# Point defects in crystals that contain germanium: calculated substitution energy and distance to the site's neighbours

The table below contains 9 point defects in crystals that contain germanium, together with their substitution energy and distance to the site's neighbours as calculated in UPET 0.3.1 with PET-MAD-S 1.6.

```
crystal     crystal structure                                                                 defect  substitution energy (eV)  mean distance to neighbours (Å)
Ge2Sn3                     Cm                                             In-doped, cell of 30 atoms                     -0.17                             3.14
GeTe                       Cm  In-doped, −1.5% biaxial strain in the (11-20) plane, cell of 32 atoms                     -0.60                             3.03
HfGeO4                   Cmmm                                             In-doped, cell of 24 atoms                      1.48                             2.14
BaSrZrGeO6              F-43m                                             La-doped, cell of 40 atoms                     -1.06                             2.76
Si5Ge9                    R3m                                             Al-doped, cell of 42 atoms                      0.11                             2.44
Si3Ge5                    R3m                                              B-doped, cell of 32 atoms                      0.71                             2.16
Co3NiSi3Ge                 R3                                             Cu-doped, cell of 32 atoms                     -0.11                             2.54
ThRu2Ge2               I4/mmm                                             As-doped, cell of 25 atoms                     -0.30                             2.45
Si3Ge2SnC2               Pmm2      Sb-doped, +3% biaxial strain in the (001) plane, cell of 32 atoms                      0.04                             2.64
```

The substitution energy is highest for In-doped HfGeO4, at 1.48 eV, and lowest for La-doped BaSrZrGeO6, at -1.06 eV. The substitution energy broadly runs against the distance to the site's neighbours: where the distance to the site's neighbours is larger, the substitution energy is mostly lower. One exception concerns In-doped Ge2Sn3 and La-doped BaSrZrGeO6. The distance to the site's neighbours is larger for In-doped Ge2Sn3 (3.14 Å) than for La-doped BaSrZrGeO6 (2.76 Å), while the substitution energy of In-doped Ge2Sn3, at -0.17 eV, is higher than that of La-doped BaSrZrGeO6, at -1.06 eV. Only neutral defects are treated here, and the energies assume that atoms are exchanged with the pure elements.